# Computed volume per atom and density of selected elemental crystals

The table lists the volume per atom and density of 10 elemental crystals, calculated with LDA in VASP.

```
crystal,volume per atom (Å³),density (g/cm³)
Na (bcc),33.2,1.15
I (Pm-3m),37.4,5.64
Te (diamond),42.9,4.93
Gd (bcc),29.1,8.99
Se (fcc),19.0,6.90
Sn (fcc),25.9,7.62
Fe (diamond),13.4,6.94
Re (P-1),14.4,21.49
Lu (fcc),25.6,11.33
Na (I4/mmm),33.3,1.15
```

The volume per atom and the density tend to change in opposite directions: crystals with a larger volume per atom mostly have a lower density. This does not hold for Gd and Se: Gd has the larger volume per atom of the two, 29.1 Å³ compared with 19.0 Å³, while its density of 8.99 g/cm³ is higher than the 6.90 g/cm³ of Se. The higher density of Gd compared with Se follows from its heavier atoms: the mean atomic mass is 157.2 u for Gd and 79.0 u for Se. This outweighs the larger volume per atom of Gd. Te has the largest volume per atom (42.9 Å³) and Fe the smallest (13.4 Å³).